This table lists 9 films that contain carbon with their mean nearest-neighbour distance, work function and surface energy. All values were calculated with PBEsol in Quantum ESPRESSO.

| crystal | crystal structure | film | mean nearest-neighbour distance (Å) | work function (eV) | surface energy (J/m²) |
|---|---|---|---|---|---|
| Zr3CN2(010) | Immm | 9.2 Å | 2.2009 | 2.58 | 1.63 |
| Zr4TaC5(110) | I4/mmm | 6.9 Å | 2.2408 | 3.75 | 1.75 |
| TaNbC2(110) | P4/mmm | 4.4 Å | 2.1311 | 3.44 | 1.95 |
| ScC(001) | rock salt | 4.6 Å | 2.2770 | 4.56 | 1.52 |
| NbC(001) | rock salt | 11.1 Å | 2.1696 | 3.79 | 1.71 |
| Ta3CN2(010) | Amm2 | 13.5 Å | 2.0501 | 4.68 | 3.80 |
| HfTaC2(110) | P4/mmm | 4.5 Å | 2.1966 | 3.16 | 2.05 |
| HfTiNbC3(110) | I4mm | 6.7 Å | 2.1511 | 3.83 | 1.73 |
| HfTa2C3(110) | I4/mmm | 6.7 Å | 2.1663 | 3.34 | 1.76 |

The highest surface energy in the table belongs to Ta3CN2(010), at 3.80 J/m², and the lowest to ScC(001), at 1.52 J/m². A larger mean nearest-neighbour distance usually comes with a lower surface energy in this table, with some exceptions. Against this tendency, HfTaC2(110) has a larger mean nearest-neighbour distance than HfTiNbC3(110) (2.1966 Å against 2.1511 Å) but a higher surface energy (2.05 J/m² against 1.73 J/m²). For the crystals that contain tantalum, 5 in number, the mean surface energy is 2.26 J/m². The rest come to 1.65 J/m².